# Computed change in volume per atom, distance to the site's neighbours and maximum gap near the Fermi level for point defects in crystals that contain sodium

For 8 point defects in crystals that contain sodium, the table gives the change in volume per atom, distance to the site's neighbours and maximum gap near the Fermi level obtained from PBEsol calculations in GPAW.

```
crystal,crystal structure,defect,change in volume (%),mean distance to neighbours (Å),max. gap near the Fermi level (eV)
NaAgBr2,R-3m,"I-doped, cell of 28 atoms",1.64,3.01,1.966
NaFeO2,P4_12_12,"Ni-doped, cell of 32 atoms",-0.63,1.85,0.740
NaLiY2S4,C2/m,12.5% Hf,-2.05,2.57,1.878
NaCuSe,P4/nmm,"Pb-doped, cell of 24 atoms",11.23,2.85,0.307
Na3P,P6_3/mmc,"Te-doped, cell of 24 atoms",5.86,3.24,0.229
Na6MnTe4,P6_3mc,6.25% Sb,-0.55,2.59,0.949
NaAsF6,R-3,"P-doped, cell of 32 atoms",-0.65,1.63,5.089
Na3AsS4,I-43m,"Sn-doped, cell of 32 atoms",0.65,2.40,1.443
```

Of all entries, Te-doped Na3P shows the largest distance to the site's neighbours and P-doped NaAsF6 the smallest, with 3.24 Å and 1.63 Å respectively. Where the distance to the site's neighbours is larger, the change in volume per atom is usually larger too. With a distance to the site's neighbours of 2.57 Å, NaLiY2S4 with 12.5% Hf exceeds Ni-doped NaFeO2 (1.85 Å) in this respect, yet the change in volume per atom of NaLiY2S4 with 12.5% Hf, -2.05 %, is smaller than that of Ni-doped NaFeO2, -0.63 %.